Formation energy and volume per atom of crystals that contain vanadium

For 11 crystals that contain vanadium, we collect here the formation energy and volume per atom as obtained from PBE+U calculations carried out in VASP 6.6.1.

| crystal | structure | formation energy (eV/atom) | volume per atom (Å³) |
|---|---|---|---|
| Li5V6O12 | P-1 | −2.48 | 9.9 |
| VFeSbO6 | P4_2nm | −2.06 | 11.1 |
| V4MnFeO8 | I-4m2 | −2.35 | 11.6 |
| BaLiV2O6 | P4/mmm | −2.51 | 11.6 |
| CaV2F8 | I4/mmm | −3.39 | 12.4 |
| Ho3V2Bi3O14 | R-3m | −2.47 | 13.5 |
| V3CrHgO10 | C2/m | −2.02 | 13.9 |
| Sr4VMoO8 | Cmmm | −2.89 | 14.3 |
| VCrTlO4 | Pmmn | −2.11 | 14.8 |
| NbVO5 | Pnma | −2.72 | 17.3 |
| Cs6V2O7 | P2_1/c | −2.07 | 25.0 |

Of all entries, V3CrHgO10 shows the highest formation energy and CaV2F8 the lowest. For these crystals, the volume per atom and the formation energy appear to vary independently of one another.